The band gap, layer spacing, mean nearest-neighbour distance and work function in this table came from rev-vdW-DF2 calculations run in VASP, one for each of the 6 sheets that contain oxygen.

| crystal | form | band gap (eV) | layer spacing (Å) | mean nearest-neighbour distance (Å) | work function (eV) |
|---|---|---|---|---|---|
| In2O | parallel, In over a deeper In | 0.000 | 6.8076 | 2.444 | 4.5 |
| TiBrO | 2 layers | 0.000 | 7.9652 | 2.215 | 5.1 |
| TiClO | 2 layers | 0.000 | 7.5779 | 2.128 | 5.4 |
| IrO2 | parallel, O over a deeper O | 0.000 | 4.1861 | 2.027 | 6.7 |
| CuO2 | 4 layers | 0.000 | 4.0040 | 1.937 | 7.8 |
| CoO2 | parallel, O over a deeper O | 0.000 | 4.2391 | 1.867 | 7.9 |

Of all the crystals, In2O had the largest mean nearest-neighbour distance, 2.444 Å, and CoO2 had the smallest mean nearest-neighbour distance, 1.867 Å. Sorted by work function, the crystals came out in exactly the reverse of their order by mean nearest-neighbour distance, with no exceptions.